## Density of states near the Fermi level, mean nearest-neighbour distance and formation energy across crystals of space group P-6m2

The table lists the density of states near the Fermi level, mean nearest-neighbour distance and formation energy of 12 crystals of space group P-6m2, calculated with PBE in VASP.

| crystal | DOS within 0.2 eV of the Fermi level (states/eV per atom) | mean nearest-neighbour distance (Å) | formation energy (eV/atom) |
|---|---|---|---|
| FePt9 | 1.5 | 2.7205 | -0.008 |
| Fe2SeS | 1.1 | 2.3448 | -0.118 |
| LiLaAg | 1.0 | 2.9500 | -0.154 |
| LiInPCl | 0.9 | 2.4583 | -0.376 |
| LaGePb | 0.6 | 3.0542 | -0.417 |
| CrMo3N4 | 0.6 | 2.1149 | -0.417 |
| Ir4SiGe | 0.5 | 2.5354 | -0.144 |
| ScAl2Sb3 | 0.5 | 2.8803 | -0.215 |
| Nb3GeS4O | 0.4 | 2.3472 | -0.543 |
| Li4InGe | 0.3 | 2.6477 | -0.248 |
| CaScSiH | 0.1 | 2.3884 | -0.431 |
| Na2SnPbO4 | 0.1 | 2.1951 | -1.340 |

Crystals with a higher density of states near the Fermi level mostly have a higher formation energy as well. LiInPCl breaks the pattern relative to Ir4SiGe. Its density of states near the Fermi level is higher (0.9 states/eV per atom against 0.5 states/eV per atom), and still its formation energy is lower (-0.376 eV/atom against -0.144 eV/atom). Na2SnPbO4 shows the lowest formation energy, -1.340 eV/atom, and FePt9 the highest, -0.008 eV/atom.